Data on crystals that contain manganese: mean nearest-neighbour distance, maximum atomic spin moment and formation energy

The table below lists the mean nearest-neighbour distance, maximum atomic spin moment and formation energy of 12 crystals that contain manganese, calculated with PBEsol in GPAW 26.7.0. The mean atomic mass is not a result of the calculations but follows directly from the formula.

```
crystal,structure,mean atomic mass (u),mean nearest-neighbour distance (Å),max. spin moment of an atom (μB),formation energy (eV/atom)
Sr2HfMnO6,P4/mmm,50.5,2.093,2.65,-2.8039
Sr2MnSnO6,I4/m,44.5,2.052,2.66,-2.2986
Na3MnAsCO7,P2_1/m,24.8,1.756,4.35,-1.6299
ZrMnSi2,Pmn2_1,50.6,2.450,1.10,-0.6374
MnNiRhSi,F-43m,61.2,2.514,3.29,-0.4026
MnCoGe,P6_3/mmc,62.2,2.390,2.38,-0.2132
Mn2Cd2Te3Se,Cm,99.6,2.627,4.16,-0.1643
MnCo5NiPt,Immm,75.4,2.507,2.76,0.0344
RbMnH3,cubic perovskite,28.7,2.155,3.97,0.0890
Mn2PdPt,F-43m,102.8,2.650,3.48,0.0940
MnW,P4/mmm,119.4,2.576,0.72,0.1107
MnZn,CsCl type,60.2,2.544,2.72,0.1121
```

The formation energy ranges from -2.8039 eV/atom for Sr2HfMnO6 to 0.1121 eV/atom for MnZn. In general, a higher formation energy goes with a larger mean nearest-neighbour distance in this table, though not in every case.

Compared with MnNiRhSi, RbMnH3 has the higher formation energy (0.0890 eV/atom against -0.4026 eV/atom), but its mean nearest-neighbour distance, 2.155 Å, is smaller than the 2.514 Å of MnNiRhSi. A further exception is found for Na3MnAsCO7 and Sr2HfMnO6: Na3MnAsCO7 has the higher formation energy (-1.6299 eV/atom against -2.8039 eV/atom), yet its mean nearest-neighbour distance is smaller, at 1.756 Å compared with 2.093 Å for Sr2HfMnO6. A mean formation energy of -2.2441 eV/atom holds for the 3 crystals that contain oxygen, against -0.1086 eV/atom for all others. Not all of these crystals need to be makeable, and calculations of this kind do not settle the question. Some exist only on paper.